## A table of crystals of three elements and their volume per atom and density of states near the Fermi level

Below are calculated volume per atom and density of states near the Fermi level for 10 crystals of three elements. The calculations used PBEsol and ran in VASP 6.6.1.

| crystal | volume per atom (Å³) | DOS within 0.2 eV of the Fermi level (states/eV per atom) |
|---|---|---|
| TiTaC2 (P4/mmm) | 10.5 | 0.294 |
| ZrHfN2 (P4/mmm) | 11.6 | 0.307 |
| ZrMoN2 (R-3m) | 10.8 | 0.532 |
| CuPtO2 (Pmna) | 11.7 | 0.547 |
| Zr2PbO3 (P-6m2) | 14.3 | 0.550 |
| GaNi6Si2 (P-62m) | 10.9 | 0.562 |
| ZrAuPb2 (P4/nmm) | 22.8 | 0.581 |
| TiAlCu (Imma) | 14.2 | 0.825 |
| TiWGe (P-62m) | 15.4 | 0.894 |
| TiCoMo (Ima2) | 13.7 | 1.034 |

The density of states near the Fermi level ranges from 0.294 states/eV per atom for TiTaC2 up to 1.034 states/eV per atom for TiCoMo. In most cases, the crystal with the higher density of states near the Fermi level also has the larger volume per atom. Not every crystal fits. TiCoMo has a higher density of states near the Fermi level than ZrAuPb2, 1.034 states/eV per atom against 0.581 states/eV per atom. Yet its volume per atom is smaller, 13.7 Å³ against 22.8 Å³.